Results for sheets that contain tellurium: ionisation energy, band gap and electron affinity

The following 7 sheets that contain tellurium were calculated with optB88-vdW. The program was CP2K. The table shows their ionisation energy, band gap and electron affinity. A prior relaxation with PBE+D3(BJ) provided the crystal structures.

| crystal | form | ionisation energy (eV) | band gap (eV) | electron affinity (eV) |
|---|---|---|---|---|
| CdMoTeO6 | 2 layers | 8.28 | 3.1 | 5.175 |
| MoTeS | 2 layers | 6.09 | 0.9 | 5.213 |
| GaInTeSe | single layer | 5.63 | 1.2 | 4.386 |
| BiSbTe2S | single layer | 5.32 | 0.9 | 4.406 |
| MoTeSe | single layer | 5.09 | 1.3 | 3.752 |
| As2Te3 | 2 layers | 4.80 | 0.6 | 4.228 |
| GaTe | single layer | 4.61 | 1.2 | 3.362 |

The ionisation energy and the electron affinity tend to rise together. Where the ionisation energy is higher, the electron affinity is mostly larger too. CdMoTeO6 is an exception. Its ionisation energy is higher than that of MoTeS (8.28 eV against 6.09 eV). Yet its electron affinity, 5.175 eV, is smaller than that of MoTeS, 5.213 eV. The electron affinity reaches its maximum for MoTeS and its minimum for GaTe. The two values are 5.213 eV and 3.362 eV.